For 13 crystals that contain oxygen, the volume per atom and band gap were calculated with PBE using the unnamed plane-wave code, and the results are collected in the following table.

```
crystal  structure  volume per atom (Å³)  band gap (eV)
Ba5HfO2      P-3m1                  33.2           0.00
B2O           R-3m                   6.7           0.00
ZnCd3O4     I4/mmm                  12.8           0.00
GaO3        I4/mmm                   9.1           0.00
Mg2O         P-3m1                  13.8           0.00
InBiO       P4/mmm                  21.4           0.00
GeSn3O4       I4mm                  18.0           0.74
Sr2TeO        R-3m                  26.5           1.11
FeO           C2/c                  10.8           1.63
PbO          I-42d                  33.2           1.78
Be3TeO2     P6/mmm                  21.1           2.16
AlGa3O6         R3                   9.7           3.05
CaO      NiAs type                  14.2           3.80
```

InBiO and Be3TeO2 have almost the same volume per atom, 21.4 Å³ and 21.1 Å³, yet their values of the band gap differ clearly, at 0.00 eV and 2.16 eV. Comparing the volume per atom with the band gap across the table reveals no clear trend.